### Band gap, volume per atom and maximum atomic spin moment of crystals that contain nitrogen

We collect here the band gap, volume per atom and maximum atomic spin moment of 7 crystals that contain nitrogen. Each value was computed with rVV10 using the unnamed code.

```
crystal        structure  band gap (eV)  volume per atom (Å³)  max. spin moment of an atom (μB)
CuH12C4N20F2        P4nc            0.9                   9.1                              0.65
CuH12C4N20Cl2       P4nc            0.7                  10.1                              0.64
CuH12C4I2N20        P4nc            0.4                  12.3                              0.62
FeC2S2N2             P-1            0.4                  15.6                              1.57
CoC2S2N2            C2/m            0.0                  15.3                              0.75
MnBrN              P-6m2            0.0                  18.8                              4.30
TaVCN               Pmm2            0.0                  10.4                              0.07
```

In most cases, a larger volume per atom goes with a larger maximum atomic spin moment. The trend does not hold for CuH12C4I2N20 relative to CuH12C4N20F2. The volume per atom is larger for CuH12C4I2N20 (12.3 Å³) than for CuH12C4N20F2 (9.1 Å³). The maximum atomic spin moment of CuH12C4I2N20 (0.62 μB) is nonetheless smaller than that of CuH12C4N20F2 (0.65 μB).